### Shear modulus and formation energy of crystals that contain selenium

The shear modulus and formation energy listed here for 10 crystals that contain selenium are calculated values (r2SCAN, VASP).

```
crystal     structure  shear modulus (GPa)  formation energy (eV/atom)
Hf2SeN2         P-3m1                89.88                      -1.958
TaSe4          P4/mcc                39.35                      -0.550
GeSnSe2        P4/mmm                37.63                      -0.245
Sc2Se3           Immm                34.91                      -1.953
EuSe        rock salt                33.19                      -2.355
GaHgSbSe          R3m                24.27                      -0.288
Cd2SeS          I-42d                16.10                      -0.771
ZrCdCu2Se4      I-42m                13.85                      -0.751
Ag3PSe4        Pmn2_1                12.66                      -0.160
CsKCdSe2        P-4m2                 8.26                      -0.801
```

Of all entries, Ag3PSe4 reaches the highest formation energy, -0.160 eV/atom, while EuSe has the lowest formation energy, -2.355 eV/atom. No consistent trend links formation energy and shear modulus in these data. Hf2SeN2 and Sc2Se3 have nearly the same formation energy (-1.958 eV/atom and -1.953 eV/atom) but clearly different shear moduli (89.88 GPa and 34.91 GPa).